Change in volume per atom and distance to the site's neighbours of lead-doped crystals

The table lists 8 lead-doped crystals with their change in volume per atom and distance to the site's neighbours. All values were calculated with r2SCAN in VASP.

| crystal | crystal structure | defect | change in volume (%) | mean distance to neighbours (Å) |
|---|---|---|---|---|
| AlBN2 | Pmc2_1 | Pb-doped, cell of 32 atoms | 4.7 | 2.1786 |
| AlGa3P2N2 | P3m1 | Pb-doped, cell of 32 atoms | 4.0 | 2.3772 |
| Y3Sc4N7 | R3m | Pb-doped, cell of 42 atoms | 1.4 | 2.4342 |
| Mg3BN3 | P6_3/mmc | Pb-doped, cell of 42 atoms | 2.9 | 2.5108 |
| AlGaInAs3 | P3m1 | Pb-doped, cell of 24 atoms | 2.1 | 2.7333 |
| AlInSbAs | Pm | Pb-doped, cell of 32 atoms | 2.6 | 2.8776 |
| AlGa3Sb4 | R3m | Pb-doped, cell of 32 atoms | 2.6 | 2.9044 |
| Al2GaInSb4 | Cm | Pb-doped, cell of 32 atoms | 1.2 | 2.9448 |

Of all the crystals here, Pb-doped Al2GaInSb4 has the largest distance to the site's neighbours: 2.9448 Å. At the other end sits Pb-doped AlBN2, with 2.1786 Å. Crystals with a larger change in volume per atom tend to have a smaller distance to the site's neighbours. The rule is not strict. Compare Pb-doped AlInSbAs and Pb-doped Y3Sc4N7. Pb-doped AlInSbAs has the larger change in volume per atom, 2.6 % against 1.4 %. But its distance to the site's neighbours, 2.8776 Å, is larger than the 2.4342 Å of Pb-doped Y3Sc4N7.